Using the unnamed code at the PBE level, we computed the density of states near the Fermi level, change in volume per atom and substitution energy of 7 mercury-doped crystals. The table collects these results.

```
crystal     crystal structure                                                               defect  DOS within 0.4 eV of the Fermi level (states/eV per atom)  change in volume (%)  substitution energy (eV)
ZrHfAl4C5                 R3m                                           Hg-doped, cell of 33 atoms                                                      0.206                 2.767                     5.314
MnIn2FeO6               P-6m2                                           Hg-doped, cell of 30 atoms                                                      0.318                −0.521                     3.187
InCoCuSb               Pmn2_1                                           Hg-doped, cell of 32 atoms                                                      0.619                 0.112                     0.635
InAg3O2                  R-3m                                           Hg-doped, cell of 24 atoms                                                      0.124                −0.146                     0.630
Ga4In2Sb5P                 Pm                                           Hg-doped, cell of 24 atoms                                                      0.156                −0.616                     0.591
InAg6Sn                  Pmm2                                           Hg-doped, cell of 32 atoms                                                      0.312                −0.461                    −0.017
Mg2AgPd                  Cmmm  Hg-doped, +1.2% biaxial strain in the (110) plane, cell of 32 atoms                                                      0.347                 0.336                    −0.018
```

In this table the change in volume per atom and the substitution energy show no clear relation to each other. Each defect is neutral, and its energy is taken with the pure elements as the source and sink of atoms.